# Results for crystals of space group Cmmm: band gaps

For 9 crystals of space group Cmmm, the band gaps were calculated with AM05, using SIESTA 5.4.2, and the results are collected in the table. Structural relaxation was not part of these runs. It had been done before, with PBE. Mean atomic masses were worked out from the formulas and do not depend on the method of calculation.

| crystal | band gap (eV) | mean atomic mass (u) |
|---|---|---|
| SiGe3O8 | 1.63 | 31.2 |
| SnSiO4 | 1.54 | 35.1 |
| VInO4 | 0.50 | 38.3 |
| VGaO4 | 0.37 | 30.8 |
| VAlO4 | 0.16 | 23.7 |
| WMoS6 | 0.00 | 59.0 |
| NbMo | 0.00 | 94.4 |
| Mn2Hg2N | 0.00 | 105.0 |
| CrNiPdPt | 0.00 | 103.0 |

Moving one element down its group gives the series VAlO4 0.16 eV, VGaO4 0.37 eV, VInO4 0.50 eV, and the band gap rises throughout. As a rule, where the mean atomic mass is higher, the band gap is smaller. Compare SnSiO4 with VAlO4: although SnSiO4 has the higher mean atomic mass, 35.1 u as opposed to 23.7 u, its band gap (1.54 eV) is larger than that of VAlO4 (0.16 eV). Although SiGe3O8 (31.2 u) and VGaO4 (30.8 u) hardly differ in mean atomic mass, the band gap is 1.63 eV for the first and 0.37 eV for the second. For the 5 crystals that contain oxygen, the band gap averages 0.84 eV. The others average 0.00 eV.